**Table of volume per atom, net spin moment per atom and degree of spin polarisation near the Fermi level for crystals that contain iron**

For 20 crystals that contain iron, the volume per atom, net spin moment per atom and degree of spin polarisation near the Fermi level were calculated with rev-vdW-DF2, using VASP 6.6.1, and the results are collected in the table.

| crystal | structure | volume per atom (Å³) | net moment per atom (μB) | degree of spin polarisation (%) |
|---|---|---|---|---|
| FeB | I4_1/amd | 7.9 | 0.7 | 67 |
| FeAgH4 | Cmmm | 8.3 | 0.3 | 71 |
| NaFeH4 | Cmmm | 9.3 | 0.3 | 88 |
| AlFe3C | Pm-3m | 10.4 | 0.6 | 54 |
| La2AlFeO6 | Pmmm | 11.0 | 0.2 | 60 |
| FeBPN | P-6m2 | 11.7 | 0.3 | 21 |
| FeCuSO | P4/nmm | 13.9 | 1.0 | 9 |
| VFeS2F2 | Pmm2 | 14.4 | 0.5 | 9 |
| NbFeSe2O2 | P2/m | 16.2 | 0.5 | 33 |
| FeNiSe2 | P-4m2 | 17.9 | 0.4 | 49 |
| FeCuTeO | P4/nmm | 18.0 | 0.9 | 59 |
| Fe2AsI | P4mm | 19.7 | 1.1 | 10 |
| FeCl2 | R-3m | 20.4 | 1.3 | 100 |
| MnFeCl4 | C2/m | 21.5 | 1.5 | 100 |
| InFePBr | P4mm | 21.8 | 0.5 | 9 |
| CdFeCl4 | C2/m | 22.8 | 0.7 | 100 |
| FeBr2 | rutile | 24.3 | 1.3 | 100 |
| InFePI | P4mm | 24.9 | 0.4 | 20 |
| FeBiSbTe4 | R3m | 29.8 | 0.5 | 54 |
| FeI3 | P6_3/mcm | 31.3 | 0.3 | 86 |

For the 3 crystals that contain chlorine, the degree of spin polarisation near the Fermi level averages 100 %. The others average 47 %. Between the net spin moment per atom and the degree of spin polarisation near the Fermi level, no consistent trend can be seen here.